**Calculated effective hole mass, band gap and volume per atom for crystals of four elements**

This table covers 14 crystals of four elements. For each crystal it gives effective hole mass, band gap and volume per atom. The values come from revPBE calculations run in SIESTA 5.4.2.

| crystal | structure | hole mass (mₑ) | band gap (eV) | volume per atom (Å³) |
|---|---|---|---|---|
| Li2TaNbO6 | R3 | 1.998 | 3.41 | 11.2 |
| AlGaIn2O6 | R3 | 1.736 | 1.75 | 11.3 |
| Al2Ga2SnO8 | C2/m | 2.870 | 2.21 | 11.7 |
| Li2ScAlO4 | P-3m1 | 1.112 | 3.42 | 11.7 |
| LuTa2AlO8 | P2 | 1.918 | 3.58 | 11.8 |
| CaTi2PbO6 | Cmcm | 0.556 | 1.35 | 12.2 |
| ScAlAg2O4 | P-3m1 | 0.893 | 1.50 | 13.1 |
| RbZr2InO6 | I-42m | 1.482 | 1.51 | 14.1 |
| LiCrAsBr | P3m1 | 1.043 | 0.47 | 20.5 |
| Na2Li2SeS3 | P3m1 | 1.550 | 0.88 | 21.8 |
| BeCd2HgS4 | Pm | 0.358 | 1.17 | 23.5 |
| GaInCdSe4 | I-4 | 0.340 | 1.17 | 29.8 |
| LaCuPCl | R3m | 1.602 | 2.00 | 33.5 |
| CdSnSeS | Pmm2 | 0.744 | 0.57 | 33.6 |

- The band gap ranges from 0.47 eV for LiCrAsBr to 3.58 eV for LuTa2AlO8.
- Sorting by band gap gives a rough picture of the volume per atom. Crystals with a larger band gap mostly have a smaller volume per atom.
- LaCuPCl and CaTi2PbO6 are an example of an exception. Although the band gap of LaCuPCl is larger, at 2.00 eV against 1.35 eV, its volume per atom is larger, at 33.5 Å³ against 12.2 Å³.
- Another exception is LuTa2AlO8 compared with AlGaIn2O6. LuTa2AlO8 has the larger band gap, at 3.58 eV against 1.75 eV. Its volume per atom is nonetheless larger, at 11.8 Å³ against 11.3 Å³.
- Of the crystals in the table, 8 contain oxygen. Their mean band gap is 2.34 eV. For the rest the mean is 1.04 eV.